### Point defects in crystals that contain cadmium: defect formation energy and gap between filled and empty levels

For 8 point defects in crystals that contain cadmium, the table gives the defect formation energy and gap between filled and empty levels that the unnamed code yields at the HSE06 level.

```
crystal      crystal structure                                                       defect  defect formation energy (eV)  gap between filled and empty levels (eV)
Zn3Cd4SeS6                 R3m                            Cd interstitial, cell of 43 atoms                          2.60                                      1.66
Zn3CdHg3Te7                R3m            Hg-on-Zn antisite (site 1 of 3), cell of 42 atoms                          0.59                                      0.69
Al4CdP4Se                  R3m                    P vacancy (site 2 of 4), cell of 39 atoms                          4.49                                      0.00
Cd2SeS                   I-42d                            He interstitial, cell of 41 atoms                          0.51                                      1.80
ZnCd4Te4Se               I-4m2  Cd-on-Te antisite (next to 2 Cd and 2 Zn), cell of 30 atoms                          3.54                                      0.69
Mg3Cd3Te2S4                 Pm                   Te vacancy (site 1 of 2), cell of 47 atoms                          2.30                                      2.01
Ga4CdO7                   C2/c                             O interstitial, cell of 25 atoms                          1.94                                      3.70
CdSiSnO5                  C2/c                          Si-on-Sn antisite, cell of 48 atoms                         −2.33                                      3.91
```

Of all entries, the P vacancy in Al4CdP4Se has the highest defect formation energy, at 4.49 eV, and the Si-on-Sn antisite in CdSiSnO5 has the lowest, at −2.33 eV. Crystals with a higher defect formation energy mostly have a smaller gap between filled and empty levels. The Te vacancy in Mg3Cd3Te2S4 and the Hg-on-Zn antisite in Zn3CdHg3Te7 run against this tendency: the Te vacancy in Mg3Cd3Te2S4 has the higher defect formation energy of the two (2.30 eV against 0.59 eV), yet its gap between filled and empty levels, 2.01 eV, is larger than that of the Hg-on-Zn antisite in Zn3CdHg3Te7, 0.69 eV.